**Minimum direct gap and electron affinity computed for films with (110) faces**

The table below lists the minimum direct gap and electron affinity of 15 films with (110) faces, all calculated with LDA in GPAW 26.7.0. The structures were not relaxed with the same method. That step had been done with r2SCAN beforehand.

```
crystal        crystal structure                     film  minimum direct gap (eV)  electron affinity (eV)
MgSe(110)            zinc blende                   16.8 Å                     2.54                     3.9
C(110)                   diamond         13.8 Å, H-capped                     2.06                     1.1
TiO2(110)                 rutile                   13.0 Å                     2.02                     5.7
ZnSe(110)            zinc blende                    6.0 Å                     1.82                     4.1
SnC(110)             zinc blende          9.0 Å, H-capped                     1.79                     2.9
AlAs(110)                      –  12 Å, As at the surface                     1.60                     4.4
BAs(110)             zinc blende                   16.9 Å                     1.45                     5.1
ZnO(110)             zinc blende                    9.7 Å                     1.12                     5.1
HfSnS4(110)                 Imma                   10.4 Å                     0.97                     5.4
Al3SbAs2(110)                  –  12 Å, Sb at the surface                     0.95                     4.3
SnSeS(110)                  Imma                    5.3 Å                     0.95                     4.8
InAs(110)            zinc blende                    8.6 Å                     0.83                     4.2
GaSb(110)            zinc blende                   13.0 Å                     0.56                     4.3
InSb(110)            zinc blende                   13.9 Å                     0.44                     4.1
SnPbTe2(110)              P4/mmm                    9.6 Å                     0.34                     4.1
```

The electron affinity is largest for TiO2(110) (5.7 eV) and smallest for C(110) (1.1 eV). If you sort the crystals by minimum direct gap, the electron affinity jumps around without any clear trend.